The following table holds calculated values. It gives the density, volume per atom and net spin moment per atom for 7 crystals that contain sodium. The calculations used PBE in Quantum ESPRESSO 7.5.

| crystal | structure | density (g/cm³) | volume per atom (Å³) | net moment per atom (μB) |
|---|---|---|---|---|
| NaVS2 | R-3m | 3.144 | 18.23 | 0.500 |
| NaFe2O3 | P-3m1 | 4.714 | 10.72 | 1.500 |
| Na2Ti2Sb2O | I4/mmm | 4.592 | 20.73 | 0.061 |
| NaCrSe2 | C2/m | 4.599 | 21.03 | 0.000 |
| Na2LiFeF6 | P-3m1 | 2.766 | 13.37 | 0.500 |
| Na4IrRuO6 | C2 | 5.724 | 11.63 | 0.250 |
| Na2MgMn3O8 | R-3m | 3.841 | 11.21 | 0.643 |

The net spin moment per atom ranges from 0.000 μB for NaCrSe2 to 1.500 μB for NaFe2O3. In most cases, the crystal with the larger volume per atom has the smaller net spin moment per atom. Compare NaVS2 with Na4IrRuO6. The volume per atom is larger for NaVS2 (18.23 Å³ against 11.63 Å³). The net spin moment per atom is larger for NaVS2 (0.500 μB against 0.250 μB). This runs against the tendency.